For 10 point defects in crystals that contain lithium, the substitution energy and maximum gap near the Fermi level were calculated with PBE using VASP 6.6.1, and the results are given below.

| crystal | crystal structure | defect | substitution energy (eV) | max. gap near the Fermi level (eV) |
|---|---|---|---|---|
| Li2AgSb | Cmcm | Te-doped, cell of 32 atoms | -0.364 | 0.2 |
| Li2HfWO6 | R3 | Pt-doped, cell of 40 atoms | 6.988 | 0.6 |
| LiO | P6_3/mmc | N-doped, cell of 32 atoms | 3.370 | 0.7 |
| LiCrO2 | C2/m | F-doped, cell of 32 atoms | 1.012 | 0.7 |
| LiH | rock salt | Co-doped, cell of 54 atoms | 1.187 | 1.0 |
| LiSn2SbO6 | R3 | Nb-doped, cell of 30 atoms | -2.745 | 1.2 |
| NaLi7O4 | P-43m | Co-doped, cell of 48 atoms | 2.740 | 1.8 |
| LiSnCl3 | R3c | Hg-doped, cell of 30 atoms | 3.517 | 1.9 |
| Li6ZnO4 | P4_2/nmc | Ga-doped, cell of 44 atoms | 1.182 | 3.3 |
| LiNbO3 | R3c | Na-doped, cell of 40 atoms | 0.705 | 3.5 |

The data give no sign of a clear connection between substitution energy and maximum gap near the Fermi level. The energies listed are for neutral defects, where atoms are exchanged with the pure elements.